The table below lists outward shift of the neighbours, gap between filled and empty levels and maximum shift of a host atom for 7 tellurium vacancies, all calculated with rVV10 in the unnamed code.

| crystal | crystal structure | defect | mean outward shift of neighbours (Å) | gap between filled and empty levels (eV) | max. shift of a host atom (Å) |
|---|---|---|---|---|---|
| WMo3Te8 | Imm2 | Te vacancy (site 4 of 4), cell of 23 atoms | -0.12 | 0.2 | 0.15 |
| Mo2Te2SeS | Cm | Te vacancy (site 4 of 4), cell of 23 atoms | -0.05 | 0.0 | 0.08 |
| WMo3Te7Se | P3m1 | Te vacancy (site 7 of 7), cell of 35 atoms | -0.26 | 0.3 | 0.29 |
| Ge2Sb2Te5 | P-3m1 | Te vacancy (next to 6 Ge), cell of 35 atoms | -0.05 | 0.0 | 0.17 |
| ScGe2SbTe5 | P3m1 | Te vacancy (next to 3 Sb), cell of 35 atoms | -0.16 | 0.0 | 0.17 |
| Mo4Te5S3 | Cm | Te vacancy (site 3 of 5), cell of 23 atoms | -0.07 | 0.0 | 0.09 |
| Ge3SnTeSe3 | Pm | Te vacancy, cell of 31 atoms | -0.25 | 0.1 | 0.53 |

For the Te vacancy in Mo2Te2SeS the maximum shift of a host atom is 0.08 Å, the smallest in the set, whereas the Te vacancy in Ge3SnTeSe3 reaches 0.53 Å, the largest. Mostly, the crystals with a larger maximum shift of a host atom show a smaller outward shift of the neighbours.

An exception shows up with the Te vacancy in Ge2Sb2Te5, whose maximum shift of a host atom of 0.17 Å is larger than that of the Te vacancy in WMo3Te8 (0.15 Å). Its outward shift of the neighbours, -0.05 Å, is nonetheless larger than the -0.12 Å of the Te vacancy in WMo3Te8. If you take the 3 crystals that contain selenium, their maximum shift of a host atom averages 0.30 Å, while the rest come to 0.15 Å.